For 17 films that contain carbon, the density of states near the Fermi level, surface energy and work function were computed with r2SCAN using GPAW, and the results are collected in the following table.

| crystal | crystal structure | film | DOS within 0.2 eV of the Fermi level (states/eV per atom) | surface energy (J/m²) | work function (eV) |
|---|---|---|---|---|---|
| ZrC(001) | rock salt | 11.7 Å | 0.14 | 1.728 | 4.059 |
| ZrHf2CN2(110) | I4mm | 9.1 Å | 0.19 | 1.645 | 2.368 |
| NbSiC2(11-20) | R3m | 4.8 Å | 0.23 | 1.886 | 4.224 |
| HfTaC2(11-20) | R-3m | 8.0 Å | 0.25 | 3.624 | 3.638 |
| TiTaAl2C4(010) | C2/m | 7.7 Å | 0.26 | 2.856 | 4.792 |
| ZrTi2CN2(110) | I4mm | 8.7 Å | 0.26 | 1.458 | 2.758 |
| WMoSi2C4(11-20) | P3m1 | 6.2 Å | 0.28 | 2.133 | 4.719 |
| TiTa2C3(001) | Immm | 18.7 Å | 0.30 | 3.865 | 3.997 |
| TaC(110) | zinc blende | 17.0 Å | 0.32 | 2.386 | 4.115 |
| WSiC2(11-20) | R3m | 9.3 Å | 0.36 | 2.048 | 4.561 |
| LaC2(001) | I4/mmm | 16.3 Å | 0.37 | 0.909 | 3.916 |
| Nb2C(100) | Pnma | 21.7 Å | 0.43 | 3.279 | 3.258 |
| Nb3MoCN2(100) | I4mm | 10.9 Å | 0.48 | 1.517 | 3.451 |
| Nb2VCN2(110) | I4/mmm | 8.6 Å | 0.49 | 1.410 | 3.268 |
| TiCrC2(11-20) | R-3m | 7.3 Å | 0.55 | 2.964 | 4.367 |
| Nb2Cr2CN(110) | P4mm | 8.6 Å | 0.55 | 2.041 | 4.145 |
| TiVCN(110) | P4/mmm | 8.3 Å | 0.58 | 1.405 | 3.596 |

The lowest density of states near the Fermi level was calculated for ZrC(001), 0.14 states/eV per atom, whereas TiVCN(110) reaches the highest density of states near the Fermi level in the set, 0.58 states/eV per atom. No tendency linking the surface energy to the density of states near the Fermi level could be identified from these data. The mean density of states near the Fermi level is 0.20 states/eV per atom among the 3 crystals that contain zirconium and 0.39 states/eV per atom among those that do not.